Calculated defect formation energy, maximum shift of a host atom and outward shift of the neighbours for mercury vacancies

Listed here are 7 mercury vacancies together with their defect formation energy, maximum shift of a host atom and outward shift of the neighbours, which were obtained from PBEsol calculations in VASP.

\begin{tabular}{lrrrrr}
\hline
crystal & crystal structure & defect & defect formation energy (eV) & max. shift of a host atom (Å) & mean outward shift of neighbours (Å) \\
\hline
Na2Li4HgPb & P4/mmm & Hg vacancy, cell of 31 atoms & 1.3 & 0.1 & 0.07 \\
KHg2 & Imma & Hg vacancy, cell of 23 atoms & 0.1 & 0.1 & 0.00 \\
Na2HgSn & F-43m & Hg vacancy, cell of 31 atoms & 1.0 & 0.3 & -0.16 \\
LaHg2 & P6/mmm & Hg vacancy, cell of 35 atoms & 1.4 & 0.2 & -0.16 \\
ZnHgS2 & R3m & Hg vacancy, cell of 27 atoms & 2.2 & 0.3 & -0.26 \\
HgCdTe2 & R3m & Hg vacancy, cell of 27 atoms & 1.8 & 0.3 & -0.29 \\
Zn4Hg2SeS5 & R3m & Hg vacancy (next to 3 S and 1 Se), cell of 35 atoms & 2.1 & 0.3 & -0.29 \\
\hline
\end{tabular}

- At the upper end of the range of defect formation energy lies the Hg vacancy in ZnHgS2 with 2.2 eV, and at the lower end the Hg vacancy in KHg2 with 0.1 eV.
- Moving to entries with a larger outward shift of the neighbours, one usually finds that the defect formation energy is lower.
- This does not hold for the Hg vacancy in ZnHgS2 compared with the Hg vacancy in HgCdTe2. With a larger outward shift of the neighbours, -0.26 Å versus -0.29 Å, the Hg vacancy in ZnHgS2 nonetheless has a higher defect formation energy, 2.2 eV versus 1.8 eV.

Only neutral defects are considered here, and the atoms involved are exchanged with the pure elements.